This table holds calculated values of the Poisson's ratio, longitudinal speed of sound, transverse speed of sound and Young's modulus for 13 crystals of space group Cm, obtained with PET-OMAD-S in UPET.

```
crystal,Poisson's ratio,longitudinal speed of sound (km/s),transverse speed of sound (km/s),Young's modulus (GPa)
MgCd3Te4,0.355,3.216,1.524,33.46
Ta5NbN3,0.297,5.385,2.893,317.65
Si4GePb2C5,0.295,4.365,2.356,75.22
AlGa2InAs2N2,0.294,5.394,2.914,120.17
Si2Sn,0.288,5.228,2.852,83.30
Al3In2SbAs4,0.287,4.534,2.479,73.79
MgHfAl4N6,0.285,7.761,4.254,222.19
Al7InAs3P5,0.284,6.202,3.408,96.51
Al5BP6,0.277,7.878,4.376,119.17
TiSn3TeSe3S4,0.268,3.539,1.992,51.18
Si6Ge5Sn,0.266,5.543,3.131,101.02
Si4Ge5Sn2C,0.264,5.191,2.938,103.69
Zr2Hf2CN3,0.242,6.509,3.796,373.88
```

The Young's modulus is highest for Zr2Hf2CN3, at 373.88 GPa, and lowest for MgCd3Te4, at 33.46 GPa. The table shows a general tendency for the Young's modulus to increase along with the longitudinal speed of sound, although not in every case. Compared with Ta5NbN3, Al7InAs3P5 has a higher longitudinal speed of sound, 6.202 km/s against 5.385 km/s, but a Young's modulus that is lower, 96.51 GPa against 317.65 GPa. Another exception appears with Al5BP6 and Zr2Hf2CN3. The longitudinal speed of sound of Al5BP6 is higher, 7.878 km/s compared with 6.509 km/s for Zr2Hf2CN3, but its Young's modulus (119.17 GPa) is lower than that of Zr2Hf2CN3 (373.88 GPa). Although Ta5NbN3 and AlGa2InAs2N2 share almost the same longitudinal speed of sound (5.385 km/s and 5.394 km/s), their Young's modulus is clearly different, 317.65 GPa and 120.17 GPa.